# The density and lattice parameter a of crystals of space group P312 that contain oxygen

For each of 7 crystals of space group P312 that contain oxygen, the table gives the density and lattice parameter a as calculated with PET-OMAD-S+D3(BJ) in UPET 0.3.1.

```
crystal	density (g/cm³)	a (Å)
GaWBiO6	8.28	5.1429
GaBiTeO6	7.19	5.2023
GaBiSeO6	7.08	4.9995
GaBiSO6	6.78	4.8664
Hf3GeO8	3.88	6.0136
GeSn3O8	3.61	5.4262
Si3GeO8	2.49	5.0095
```

- The lattice parameter a ranges from 4.8664 Å for GaBiSO6 to 6.0136 Å for Hf3GeO8.
- In this table the density and the lattice parameter a show no clear relation.
- The series GaBiSO6 4.8664 Å, GaBiSeO6 4.9995 Å, GaBiTeO6 5.2023 Å, in which one element moves down its group, shows a lattice parameter a that rises at every step.
- Of the crystals listed, 3 contain germanium. Their mean lattice parameter a is 5.4831 Å, compared with 5.0528 Å for the others.

Calculations of this kind do not show whether all of these crystals can be made, and some of them exist only on paper.